Calculated formation energy, density, lattice parameter a and density of states near the Fermi level of crystals of space group P3m1 that contain carbon

Values of formation energy, density, lattice parameter a and density of states near the Fermi level were computed with PBEsol in VASP for 13 crystals of space group P3m1 that contain carbon. They are listed below.

| crystal | formation energy (eV/atom) | density (g/cm³) | a (Å) | DOS within 0.2 eV of the Fermi level (states/eV per atom) |
|---|---|---|---|---|
| ZrVWC3 | -0.42 | 9.6 | 3.104 | 0.469 |
| NbMo3C2N2 | -0.50 | 8.7 | 2.890 | 0.334 |
| Si4GeSnC4 | 0.23 | 4.5 | 3.268 | 0.159 |
| Ti3Al3C4 | -0.24 | 3.7 | 3.091 | 0.521 |
| NbGaGeC | 0.51 | 6.5 | 3.184 | 0.443 |
| TiTaNb2C2 | -0.59 | 9.0 | 3.084 | 0.716 |
| GeSn4C | 0.73 | 5.8 | 4.123 | 0.391 |
| CdSiSeC | 0.56 | 4.9 | 3.735 | 0.327 |
| NbSnPbC | 0.69 | 8.5 | 3.390 | 0.661 |
| TaNbWC3 | -0.38 | 12.7 | 3.121 | 0.394 |
| TaNbC | -0.61 | 11.5 | 3.103 | 0.301 |
| Ti2Ta2CN | -0.96 | 10.3 | 3.043 | 0.670 |
| Hf3Ta3C4 | -0.59 | 13.4 | 3.197 | 0.473 |

The lattice parameter a ranges from 2.890 Å for NbMo3C2N2 to 4.123 Å for GeSn4C. Crystals with a larger lattice parameter a mostly also have a higher formation energy. This does not hold for Hf3Ta3C4 and Ti3Al3C4: Hf3Ta3C4 has the larger lattice parameter a of the two, 3.197 Å compared with 3.091 Å, while its formation energy of -0.59 eV/atom is lower than the -0.24 eV/atom of Ti3Al3C4.